We report here the mean nearest-neighbour distance and density of 11 crystals of space group R-3m, as calculated at the MACE-MPA-0 level in MACE. The mean atomic mass given in the table is derived from the composition alone and is not a result of the calculations.

```
crystal,mean atomic mass (u),mean nearest-neighbour distance (Å),density (g/cm³)
HgPb,203.9,3.3790,11.73
Cd2TeS,96.1,2.8667,6.44
Sr2TeS,83.7,3.1457,4.26
Al2Cu3Ag3,71.0,2.6162,7.94
HfCrC2,63.6,2.1320,10.39
Ti2Co3Ag,63.4,2.5476,7.53
Ca2TeS,60.0,2.9826,3.58
Al5In2,52.1,2.8779,4.41
Mg2TeS,52.1,2.7615,3.92
NaNiO2,28.4,2.1028,4.59
Na,23.0,3.6233,1.04
```

Values of the density range from 1.04 g/cm³ for Na to 11.73 g/cm³ for HgPb. In general, the mean atomic mass tends to be higher where the density is higher.

The comparison of HfCrC2 with Cd2TeS runs counter to this trend. Although HfCrC2 has the higher density of the two (10.39 g/cm³ against 6.44 g/cm³), its mean atomic mass is lower (63.6 u against 96.1 u). Of Cd2TeS and HfCrC2, the former has the heavier atoms yet is less dense. The difference lies in the volume per atom, which is 24.784 Å³ for Cd2TeS and 10.167 Å³ for HfCrC2. The same holds for Ti2Co3Ag relative to Sr2TeS. Although the density of Ti2Co3Ag (7.53 g/cm³) is higher than that of Sr2TeS (4.26 g/cm³), the mean atomic mass of Ti2Co3Ag (63.4 u) is lower than that of Sr2TeS (83.7 u). Although its atoms are heavier, Sr2TeS is the less dense of the two because they take up more room, 32.604 Å³ per atom against 13.991 Å³ for Ti2Co3Ag. The series Mg2TeS 3.92 g/cm³, Ca2TeS 3.58 g/cm³, Sr2TeS 4.26 g/cm³ differs only in one element, taken successively down a group, but the density shows no monotonic trend along it.